I used VASP with SCAN to calculate the densities of states near the Fermi level of 12 crystals of space group P6_3/mmc. The table collects the results. The structures used here were relaxed beforehand with r2SCAN. I did not calculate the mean atomic mass. It follows directly from the formula of each crystal.

| crystal | mean atomic mass (u) | DOS within 0.2 eV of the Fermi level (states/eV per atom) |
|---|---|---|
| Ti2GaC | 44.37 | 0.319 |
| Ni2Si | 48.49 | 0.540 |
| Zr2AlC | 55.36 | 0.307 |
| Zr3C2 | 59.54 | 0.231 |
| Mo3C2 | 62.37 | 0.572 |
| Ni2Ge | 63.34 | 0.592 |
| Zr2SnC | 78.29 | 0.372 |
| Ni2Sn | 78.70 | 0.600 |
| Pd2Si | 80.31 | 0.426 |
| Sn | 118.71 | 0.056 |
| Pt2Si | 139.41 | 0.325 |
| Pt2Ge | 154.26 | 0.438 |

The density of states near the Fermi level ranges from 0.056 states/eV per atom for Sn to 0.600 states/eV per atom for Ni2Sn. Sorting the crystals by mean atomic mass does not bring their density of states near the Fermi level into any recognisable order. Down the group, each replacement lowers the density of states near the Fermi level: Ni2Si 0.540 states/eV per atom, Pd2Si 0.426 states/eV per atom, Pt2Si 0.325 states/eV per atom. Separating out the 3 crystals that contain nickel gives a mean density of states near the Fermi level of 0.577 states/eV per atom for them and 0.338 states/eV per atom for the rest.